Worked example: band gaps for crystals that contain oxygen

The band gaps of 8 crystals that contain oxygen are given below. These values come from calculations with LDA+U in VASP 6.6.1. The geometries used here come from an earlier relaxation with PBEsol. Note on the mass column: it comes from the formula alone, not from the calculations.

```
crystal,structure,band gap (eV),mean atomic mass (u)
LiAlO2,R-3m,6.422,16.5
Li2CrO4,Cmcm,2.586,18.6
K2CrO4,Cmcm,3.218,27.7
Sr2VSbO6,Amm2,0.000,44.4
CuRh2O4,spinel,0.000,47.6
BaY2FeO5,Immm,0.914,50.1
CdSnO3,C2/m,0.806,55.8
InCuO,Cmme,0.000,64.8
```

A tendency appears when we sort by the band gap. As the band gap becomes larger, the mean atomic mass mostly becomes lower. BaY2FeO5 and Sr2VSbO6 run against this tendency. Although BaY2FeO5 has the larger band gap (0.914 eV, compared with 0.000 eV for Sr2VSbO6), its mean atomic mass of 50.1 u is higher than the 44.4 u of Sr2VSbO6. Likewise, CdSnO3 does not follow the tendency when set beside CuRh2O4. Its band gap of 0.806 eV is larger than the 0.000 eV of CuRh2O4. Its mean atomic mass of 55.8 u is nevertheless higher than the 47.6 u of CuRh2O4.